Using CP2K and PBE, we obtained the maximum atomic spin moment and gap between filled and empty levels of 10 point defects in crystals that contain yttrium, listed in the table that follows. We used structures that had previously been relaxed with r2SCAN.

| crystal | crystal structure | defect | max. spin moment of an atom (μB) | gap between filled and empty levels (eV) |
|---|---|---|---|---|
| LaYNb2O8 | C2 | Nb vacancy (site 2 of 2), cell of 23 atoms | 0.40 | 0.735 |
| LaYGeO5 | Pc | H interstitial, cell of 33 atoms | 0.50 | 0.697 |
| LaYTa2O8 | C2 | Ta vacancy (site 1 of 2), cell of 23 atoms | 0.40 | 0.662 |
| YAlO3 | R32 | 25% Ti | 0.91 | 0.530 |
| YScSiO5 | C2 | Cl-doped, cell of 32 atoms | 0.49 | 0.429 |
| Ba2YInTe5 | Cmc2_1 | Sb-doped, cell of 36 atoms | 0.78 | 0.164 |
| LuYTa2O8 | C2 | far pair of N dopants, cell of 24 atoms | 0.00 | 0.040 |
| Y2ScInN4 | Cm | 25% Ba | 0.40 | 0.000 |
| YScTa2O8 | P2 | Hf-doped, cell of 48 atoms | 0.17 | 0.000 |
| YSc3Al2N6 | Cm | 16.7% C | 0.69 | 0.000 |

Of the crystals listed, 3 contain lanthanum. Their gap between filled and empty levels averages 0.698 eV, against 0.166 eV for the remaining ones. Knowing the gap between filled and empty levels of a crystal in this set says little about its maximum atomic spin moment.